The density of states near the Fermi level, work function and surface energy of 8 films with (110) faces are given below. Each value is a calculated result. The calculations used r2SCAN in GPAW.

| crystal | crystal structure | film | DOS within 0.2 eV of the Fermi level (states/eV per atom) | work function (eV) | surface energy (J/m²) |
|---|---|---|---|---|---|
| WSi2(110) | I4/mmm | 6.8 Å | 0.691 | 4.3 | 2.4 |
| NbAlRu2(110) | Heusler | 8.7 Å | 0.513 | 4.5 | 2.8 |
| FeSi(110) | CsCl type | 17.4 Å | 0.252 | 5.0 | 1.8 |
| TiRu(110) | CsCl type | 8.6 Å | 0.650 | 4.6 | 2.8 |
| HfRu(110) | CsCl type | 18.1 Å | 0.408 | 4.3 | 2.5 |
| AlRe2B2(110) | Cmmm | 8.8 Å | 0.537 | 4.8 | 2.9 |
| AlNiCu(110) | I4mm | 6.2 Å | 0.407 | 4.8 | 1.6 |
| LaB6(110) | Pm-3m | 11.7 Å | 0.197 | 5.0 | 2.9 |

Crystals with a higher density of states near the Fermi level mostly have a smaller work function. This is a tendency, not a strict rule. An exception: TiRu(110) has a density of states near the Fermi level of 0.650 states/eV per atom, above the 0.408 states/eV per atom of HfRu(110). Its work function, 4.6 eV, is larger than the 4.3 eV of HfRu(110). The mean work function is 4.5 eV for the 3 crystals that contain ruthenium. It is 4.8 eV for the others.